**Data brief: transverse speed of sound, volume per atom, Young's modulus and elastic constant C33 of crystals of space group I4/mcm**

Calculated values of transverse speed of sound, volume per atom, Young's modulus and elastic constant C33 are given for 8 crystals of space group I4/mcm. The calculations used PET-MAD-S 1.6 in UPET.

| crystal | transverse speed of sound (km/s) | volume per atom (Å³) | Young's modulus (GPa) | C33 (GPa) |
|---|---|---|---|---|
| KHCl2 | 2.233 | 23.5 | 24.8 | 21.6 |
| KClF4 | 1.854 | 16.7 | 22.8 | 33.3 |
| Th2Ag | 1.476 | 27.9 | 66.5 | 123.0 |
| Ga2Pd | 1.732 | 16.1 | 70.1 | 149.1 |
| RuSn2 | 2.333 | 19.5 | 135.6 | 152.7 |
| Al5Cu | 3.349 | 15.9 | 101.7 | 169.3 |
| Al5Pt | 3.328 | 16.5 | 156.3 | 232.8 |
| RuGe2 | 2.674 | 15.4 | 163.3 | 249.1 |

The highest transverse speed of sound belongs to Al5Cu and the lowest transverse speed of sound to Th2Ag. Where the transverse speed of sound is higher, the elastic constant C33 is mostly higher too. Compare KHCl2 with Th2Ag: the transverse speed of sound is 2.233 km/s against 1.476 km/s, so higher for KHCl2, while the elastic constant C33 of KHCl2 is lower, 21.6 GPa against 123.0 GPa.